Project table of point defects in crystals that contain germanium with distance to the site's neighbours and maximum gap near the Fermi level

We ran r2SCAN calculations in the unnamed plane-wave code on 7 point defects in crystals that contain germanium and collected their distance to the site's neighbours and maximum gap near the Fermi level in the table below.

```
crystal     crystal structure                      defect  mean distance to neighbours (Å)  max. gap near the Fermi level (eV)
K2GeAs2                  Ibam  Sn-doped, cell of 30 atoms                            2.682                               0.667
ZnAg2GeSe4                I-4  Ga-doped, cell of 40 atoms                            2.413                               0.713
Si9Ge                      Cm   P-doped, cell of 30 atoms                            2.341                               0.806
CaTiGeO5                 C2/c   P-doped, cell of 32 atoms                            2.164                               1.207
ZnGeN2                 Pna2_1  Sn-doped, cell of 32 atoms                            2.036                               1.994
Mg2GeO4                spinel  Bi-doped, cell of 56 atoms                            2.092                               1.995
SiGe4SnN8                 I-4  Al-doped, cell of 28 atoms                            1.871                               2.133
```

The distance to the site's neighbours ranges from 1.871 Å for Al-doped SiGe4SnN8 up to 2.682 Å for Sn-doped K2GeAs2. There is a rough trend in the table: a larger distance to the site's neighbours mostly comes with a smaller maximum gap near the Fermi level. Take Bi-doped Mg2GeO4 (distance to the site's neighbours 2.092 Å, maximum gap near the Fermi level 1.995 eV) and Sn-doped ZnGeN2 (distance to the site's neighbours 2.036 Å, maximum gap near the Fermi level 1.994 eV). The first has the larger distance to the site's neighbours, but its maximum gap near the Fermi level is larger, which goes against the trend.